What follows is a table of 10 nitrogen vacancies in crystals that contain nitrogen. For each, the maximum shift of a host atom, maximum gap near the Fermi level, defect formation energy and outward shift of the neighbours come from calculations with PBEsol, carried out in the unnamed code.

\begin{tabular}{lrrrrrr}
\hline
crystal & crystal structure & defect & max. shift of a host atom (Å) & max. gap near the Fermi level (eV) & defect formation energy (eV) & mean outward shift of neighbours (Å) \\
\hline
Y3Sc4InN8 & Pmmm & N vacancy (next to 4 Sc and 2 Y), cell of 31 atoms & 0.119 & 0.33 & 3.39 & 0.08 \\
Ge5SnN8 & Pm & N vacancy (site 7 of 8), cell of 27 atoms & 0.235 & 0.33 & 2.36 & -0.13 \\
Sc3InN4 & Cmmm & N vacancy (next to 1 In and 5 Sc), cell of 31 atoms & 0.224 & 0.36 & 3.11 & 0.05 \\
Sc5InN6 & C2/m & N vacancy (next to 1 In and 5 Sc), cell of 23 atoms & 0.238 & 0.54 & 2.92 & 0.04 \\
ScGaN2 & R-3m & N vacancy, cell of 27 atoms & 0.060 & 0.75 & 3.32 & 0.05 \\
SiGe4SnN8 & I-4 & N vacancy (next to 2 Ge and 1 Si), cell of 27 atoms & 0.228 & 0.89 & 3.13 & -0.03 \\
NaScZn4N4 & P2/m & N vacancy (next to 1 Na, 2 Sc and 4 Zn), cell of 29 atoms & 0.258 & 1.49 & 2.08 & -0.01 \\
TiSiN2O & Cc & N vacancy (next to 2 Si and 1 Ti), cell of 29 atoms & 0.188 & 1.64 & 4.35 & -0.12 \\
YAl6GaIn4N12 & P1 & N vacancy (site 2 of 12), cell of 23 atoms & 0.217 & 1.66 & 3.71 & -0.01 \\
AlN & – & N vacancy, sheet, cell of 31 atoms & 0.117 & 2.72 & 4.94 & -0.12 \\
\hline
\end{tabular}

On the whole, the maximum shift of a host atom and the defect formation energy move in opposite directions: where the maximum shift of a host atom is larger, the defect formation energy is usually lower. Compare the N vacancy in TiSiN2O and the N vacancy in ScGaN2: the maximum shift of a host atom is larger for the N vacancy in TiSiN2O (0.188 Å, against 0.060 Å), while the defect formation energy is higher (4.35 eV, against 3.32 eV). The highest defect formation energy belongs to the N vacancy in AlN (4.94 eV), while the N vacancy in NaScZn4N4 has the lowest (2.08 eV).

Each defect here is neutral, and its energy is defined with respect to the pure elements, with which atoms are exchanged.